### Films with (100) faces: minimum direct gap and ionisation energy

The table lists 13 films with (100) faces together with their minimum direct gap and ionisation energy, calculated with r2SCAN in the unnamed plane-wave code.

```
crystal         crystal structure    film  minimum direct gap (eV)  ionisation energy (eV)
LaClO(100)                 P4/nmm   6.2 Å                      4.7                   5.602
HfO2(100)                P4_2/nmc  19.5 Å                      4.4                   5.906
TiO2(100)                    C2/m  11.5 Å                      3.4                   7.819
GeO2(100)                  rutile  11.1 Å                      2.9                   8.784
ThSO(100)                  P4/nmm   5.9 Å                      2.9                   5.537
MgZn2Te3(100)                Imm2   6.5 Å                      2.5                   5.609
InAg2BS4(100)                 I-4   8.3 Å                      1.6                   5.796
Mg2InCuS4(100)              I-42m   5.6 Å                      1.5                   4.946
GaAlAs2(100)               Pmn2_1  10.1 Å                      1.1                   5.404
Sn2Te5(100)                  C2/m  11.7 Å                      1.0                   4.844
AgSbS(100)                   Pnma  18.5 Å                      0.7                   4.812
BaZn2P2(100)               I4/mmm   7.9 Å                      0.6                   3.925
IrSnSe(100)                P2_1/c  11.8 Å                      0.4                   4.329
```

Crystals with a higher ionisation energy tend to have a larger minimum direct gap as well. The tendency does not hold for GeO2(100) and LaClO(100). With an ionisation energy of 8.784 eV, GeO2(100) exceeds LaClO(100) (5.602 eV), but the minimum direct gap of GeO2(100), 2.9 eV, is smaller than that of LaClO(100), 4.7 eV. Of all crystals listed, GeO2(100) has the highest ionisation energy (8.784 eV) and BaZn2P2(100) the lowest (3.925 eV). The mean ionisation energy is 6.730 eV over the 5 crystals that contain oxygen and 4.958 eV over the remaining ones. A similar ionisation energy does not imply a similar minimum direct gap. For LaClO(100) and ThSO(100) the ionisation energy is 5.602 eV and 5.537 eV, while the minimum direct gap is 4.7 eV and 2.9 eV.